### Results for crystals that contain bismuth: net spin moments per atom

This page collects calculated net spin moments per atom for 15 crystals that contain bismuth. The calculations used HSE06 as implemented in VASP 6.6.1. Structures come from an earlier relaxation with r2SCAN. Mean atomic masses come directly from the formulas, not from the calculations.

| crystal | structure | mean atomic mass (u) | net moment per atom (μB) |
|---|---|---|---|
| CsMnBi | P4/nmm | 132.3 | 0.00 |
| RbMnBi | P4/nmm | 116.5 | 0.00 |
| KMnBi | P4/nmm | 101.0 | 0.00 |
| NaMnBi | P4/nmm | 95.6 | 0.00 |
| FeRuBi2O6 | C2/m | 67.1 | 0.60 |
| AlRuBi2O6 | R-3 | 64.2 | 0.10 |
| NiBiO3 | Imma | 63.1 | 0.20 |
| CrBiO3 | R3c | 61.8 | 0.00 |
| Cr2TlBiO6 | Pmm2 | 61.3 | 0.40 |
| AlFeBi2O6 | R3 | 59.7 | 0.50 |
| LuFe2BiO6 | P4/mmm | 59.2 | 1.00 |
| Cu3BiO4 | I-42m | 58.0 | 0.25 |
| KRu2BiO6 | Imm2 | 54.6 | 0.40 |
| SrMn2BiO6 | I4mm | 50.2 | 0.70 |
| RbV2BiO6 | I-42m | 49.2 | 0.20 |

Sorting by net spin moment per atom roughly reverses the order by mean atomic mass: a larger net spin moment per atom mostly goes with a lower mean atomic mass. An exception appears with FeRuBi2O6, whose net spin moment per atom of 0.60 μB exceeds that of RbV2BiO6 (0.20 μB). Its mean atomic mass, 67.1 u, is nevertheless higher than that of RbV2BiO6, 49.2 u. Among the 3 crystals that contain iron, the net spin moment per atom averages 0.70 μB. The other crystals average 0.19 μB.